**Calculated maximum zone-centre phonon frequency without LO shift and effective electron mass of crystals of three elements**

For 10 crystals of three elements, the maximum zone-centre phonon frequency without LO shift and effective electron mass were calculated in the unnamed code at the r2SCAN level and are listed in the table.

| crystal | structure | max. phonon at Γ, no LO shift (cm⁻¹) | electron mass (mₑ) |
|---|---|---|---|
| TiSiO4 | F-43m | 1094.06 | 3.78 |
| ScAlO3 | R-3c | 771.21 | 2.24 |
| BaTiO3 | R3m | 542.93 | 1.29 |
| Li2PbF6 | P321 | 539.02 | 0.96 |
| Li2SnF6 | P321 | 593.78 | 0.77 |
| Rb2PtCl6 | Fm-3m | 338.24 | 0.75 |
| TiSiC2 | P-4m2 | 774.44 | 0.52 |
| SnSiO4 | F-43m | 1108.30 | 0.51 |
| B4AsP3 | R3m | 807.06 | 0.30 |
| BaSiO3 | cubic perovskite | 531.40 | 0.25 |

The highest maximum zone-centre phonon frequency without LO shift in the table belongs to SnSiO4 (1108.30 cm⁻¹), the lowest to Rb2PtCl6 (338.24 cm⁻¹). In this set, the maximum zone-centre phonon frequency without LO shift does not follow the effective electron mass in any clear way. Averaged over the 4 crystals that contain silicon, the maximum zone-centre phonon frequency without LO shift is 877.05 cm⁻¹. For the rest it is 598.71 cm⁻¹. TiSiC2 and SnSiO4 have nearly the same effective electron mass (0.52 mₑ and 0.51 mₑ) but clearly different maximum zone-centre phonon frequencies without LO shift (774.44 cm⁻¹ and 1108.30 cm⁻¹).